Calculated minimum optical phonon frequency, density and maximum zone-centre phonon frequency without LO shift for crystals of space group Amm2

Calculations with MACE-MPA-0+D3(BJ), run in MACE 0.3.16, gave the minimum optical phonon frequency, density and maximum zone-centre phonon frequency without LO shift of 13 crystals of space group Amm2, which are listed in the table. The mean atomic mass was taken from the chemical formula and was not calculated.

| crystal | min. optical phonon at Γ (cm⁻¹) | mean atomic mass (u) | density (g/cm³) | max. phonon at Γ, no LO shift (cm⁻¹) |
|---|---|---|---|---|
| Ba2TaBiO6 | 26.6 | 76.1 | 7.511 | 753.0 |
| KYZr2O6 | −68.0 | 40.6 | 4.679 | 786.4 |
| HfTiPb2O6 | 17.4 | 73.7 | 9.025 | 707.8 |
| Sr2HfTiO6 | 73.7 | 49.8 | 6.279 | 800.4 |
| ZnSiO3 | 72.0 | 28.3 | 3.553 | 959.8 |
| LaNbPb2O6 | 48.3 | 74.2 | 6.928 | 782.2 |
| KScTi2O6 | −28.5 | 27.6 | 3.839 | 814.3 |
| Ba2SrTi3O9 | −87.3 | 43.3 | 5.654 | 787.4 |
| KScHf2O6 | 82.6 | 53.7 | 6.457 | 802.1 |
| KScZr2O6 | 59.7 | 36.2 | 4.160 | 789.5 |
| AlB5P2N4 | −187.8 | 16.6 | 2.416 | 1397.0 |
| Ca2TaBiO6 | −45.2 | 56.6 | 4.473 | 853.6 |
| BaHf2PbO6 | −26.9 | 79.8 | 9.125 | 735.8 |

The maximum zone-centre phonon frequency without LO shift ranged from 707.8 cm⁻¹ for HfTiPb2O6 to 1397.0 cm⁻¹ for AlB5P2N4, so these two crystals had the lowest and the highest maximum zone-centre phonon frequency without LO shift in the set. The density and the maximum zone-centre phonon frequency without LO shift mostly ran in opposite directions: crystals with a higher density generally showed a lower maximum zone-centre phonon frequency without LO shift. The tendency did not hold for KScHf2O6 and KYZr2O6. Although the density of KScHf2O6 was higher (6.457 g/cm³, compared with 4.679 g/cm³), its maximum zone-centre phonon frequency without LO shift came out higher (802.1 cm⁻¹, compared with 786.4 cm⁻¹). Along KScTi2O6 814.3 cm⁻¹, KScZr2O6 789.5 cm⁻¹, KScHf2O6 802.1 cm⁻¹, where only one element changed, going down its group, the maximum zone-centre phonon frequency without LO shift showed no steady rise or fall. The phonon frequencies were tabulated with imaginary modes given a negative sign. Where one appeared, we concluded that the structure was not stable as it stood.